The following table contains the surface energy and mean nearest-neighbour distance of 11 films that contain tellurium. These values were obtained by calculation with PET-OMAD-S, run in UPET.

| crystal | crystal structure | film | surface energy (J/m²) | mean nearest-neighbour distance (Å) |
|---|---|---|---|---|
| TiZnTe4(100) | P2/m | 11.8 Å | 0.027 | 2.72 |
| CdTe(10-10) | wurtzite | 12.1 Å | 0.227 | 2.77 |
| ZnTe(110) | zinc blende | 10.7 Å | 0.323 | 2.59 |
| InAuTe2(11-20) | R3m | 4.6 Å | 0.147 | 2.69 |
| PbTe(100) | NiAs type | 4.5 Å | 0.240 | 3.01 |
| LiSbTe2(11-20) | R-3m | 4.3 Å | 0.224 | 2.74 |
| RuTe2(100) | Pnnm | 5.3 Å | 1.516 | 2.52 |
| Pb2TeS(11-20) | R-3m | 8.7 Å | 0.317 | 2.82 |
| YAgTe2(100) | P-42_1m | 13.8 Å | 0.476 | 2.83 |
| Pb4TeSeS2(11-20) | R3m | 11.0 Å | 0.460 | 2.80 |
| Bi3SbTe5Se(010) | Cm | 6.5 Å | 0.378 | 2.85 |

The largest mean nearest-neighbour distance in the table was that of PbTe(100) (3.01 Å), and the smallest was that of RuTe2(100) (2.52 Å). No clear relation between the mean nearest-neighbour distance and the surface energy was apparent in this table.